For 11 crystals of space group P4/mmm that contain palladium, the degree of spin polarisation near the Fermi level and lattice parameter a were calculated with PBEsol in Quantum ESPRESSO. The values are collected in the following table.

| crystal | degree of spin polarisation (%) | a (Å) |
|---|---|---|
| Fe6NiPd | 63.15 | 3.887 |
| Co3PdPt2 | 69.32 | 2.651 |
| Ni6PdPt | 72.22 | 3.594 |
| FePd6Sb | 42.26 | 3.924 |
| AlNi6Pd | 58.02 | 3.561 |
| FeCo2Pd | 66.15 | 3.611 |
| FePd6Pt | 23.70 | 3.855 |
| Fe2PdPt | 50.44 | 3.793 |
| Mn2Pd5Pt | 1.81 | 3.854 |
| Ni3Pd | 75.11 | 2.576 |
| GaCo6PdN2 | 58.80 | 3.710 |

Crystals with a higher degree of spin polarisation near the Fermi level tend to have a smaller lattice parameter a. The comparison of Fe6NiPd with Fe2PdPt departs from the trend: the degree of spin polarisation near the Fermi level is 63.15 % for Fe6NiPd and 50.44 % for Fe2PdPt, but the lattice parameter a is 3.887 Å and 3.793 Å, so Fe6NiPd has the larger value. A mean degree of spin polarisation near the Fermi level of 67.12 % is found for the 4 crystals that contain nickel, compared with 44.64 % for the rest. Among these crystals, Ni3Pd has the highest degree of spin polarisation near the Fermi level, at 75.11 %, and Mn2Pd5Pt the lowest, at 1.81 %.